**Crystals that contain antimony: computed volume per atom and density**

Using UPET 0.3.1 at the PET-OMAD-S level, we obtain the volume per atom and density of 12 crystals that contain antimony, listed in the table. We take the mean atomic mass directly from the formula, not from the calculations.

```
crystal       structure  volume per atom (Å³)  mean atomic mass (u)  density (g/cm³)
Cu3Sb             Fm-3m                 14.42                 78.10            8.992
Ni6SbTe2           I4mm                 14.93                 81.01            9.011
La2SbP           P4/mmm                 30.68                107.64            5.825
Al2In3Sb3As2       Imm2                 29.58                 91.35            5.129
AlIn6Sb7          I-4m2                 33.77                112.02            5.508
GaInSb2            C2/m                 24.72                107.02            7.190
ScAlSb2             R3m                 31.76                 78.86            4.123
Rb3Sb             Fm-3m                 41.86                 94.54            3.750
In4SbAs3             Cm                 29.76                100.73            5.620
KNa5Sb2            P3m1                 30.90                 49.70            2.670
TlSbO3              R-3                 17.95                 74.83            6.922
HfZnSb2             R3m                 30.58                121.85            6.617
```

In most cases a larger volume per atom comes with a lower density. A comparison of La2SbP and Al2In3Sb3As2 runs against this tendency. La2SbP has the larger volume per atom of the two (30.68 Å³ against 29.58 Å³), while its density (5.825 g/cm³) is higher than that of Al2In3Sb3As2 (5.129 g/cm³).

Although the atoms of La2SbP take up more room than those of Al2In3Sb3As2, La2SbP has the higher density. Its mean atomic mass of 107.64 u exceeds the 91.35 u of Al2In3Sb3As2 enough to outweigh the larger volume, since density equals mean atomic mass over volume per atom. Ni6SbTe2 has the highest density in the table (9.011 g/cm³), and KNa5Sb2 has the lowest density (2.670 g/cm³).